# Crystals of space group P-6m2: volume per atom, density and formation energy

Listed below are 9 crystals of space group P-6m2 together with their volume per atom, density and formation energy. All values were obtained from PBE calculations performed in VASP 6.6.1.

| crystal | volume per atom (Å³) | density (g/cm³) | formation energy (eV/atom) |
|---|---|---|---|
| V2SiS2N2 | 11.7 | 4.51 | -0.82 |
| Al2Ni7Ge2 | 12.4 | 7.40 | -0.37 |
| Ti4AlInO2 | 13.8 | 5.49 | -1.38 |
| Pt7Si4 | 15.9 | 14.02 | -0.41 |
| Ni3AgBi | 16.4 | 9.96 | 0.30 |
| Mn4Sb3As | 19.3 | 7.09 | -0.06 |
| TiSiO4 | 20.9 | 1.85 | -2.92 |
| In2AgAuSn2 | 24.1 | 8.87 | 0.01 |
| Sr2Ag2BiAs | 28.4 | 6.59 | -0.67 |

Within the table, the formation energy is highest for Ni3AgBi, at 0.30 eV/atom, and lowest for TiSiO4, at -2.92 eV/atom. In general, a higher density is accompanied by a higher formation energy, with some exceptions. Pt7Si4 and Mn4Sb3As run against the tendency: with a density of 14.02 g/cm³ against 7.09 g/cm³, Pt7Si4 has the higher density, whereas its formation energy, -0.41 eV/atom against -0.06 eV/atom, is lower. The mean formation energy is -1.38 eV/atom for the 3 crystals that contain silicon and -0.36 eV/atom for the rest of the table.